We calculated the minimum direct gaps of 12 crystals of space group I-4m2 with PBEsol, using CP2K, and collect the results here. The crystal structures were relaxed beforehand with r2SCAN. The column with the mean atomic mass needs no calculation, since it follows from the formula.

| crystal | mean atomic mass (u) | minimum direct gap (eV) |
|---|---|---|
| Ga3As2P | 65 | 0.737 |
| Al2InSb3 | 89 | 0.767 |
| Al2Ga3As5 | 64 | 0.889 |
| MgZn4O5 | 37 | 0.927 |
| MgZn4Te5 | 92 | 1.186 |
| GeSnO4 | 43 | 1.890 |
| Sc3Ge2N3O4 | 32 | 2.098 |
| MgZn4S5 | 45 | 2.115 |
| Sc3Si2N3O4 | 25 | 2.196 |
| TiGeO4 | 31 | 2.541 |
| Li2MgZrO4 | 24 | 3.301 |
| Hf2SiSnO8 | 53 | 3.552 |

As a rule, the mean atomic mass is lower where the minimum direct gap is larger, with some exceptions. Compare Hf2SiSnO8 and Sc3Ge2N3O4. The minimum direct gap is larger for Hf2SiSnO8 (3.552 eV against 2.098 eV), but the mean atomic mass of Hf2SiSnO8 is higher (53 u against 32 u), contrary to the trend.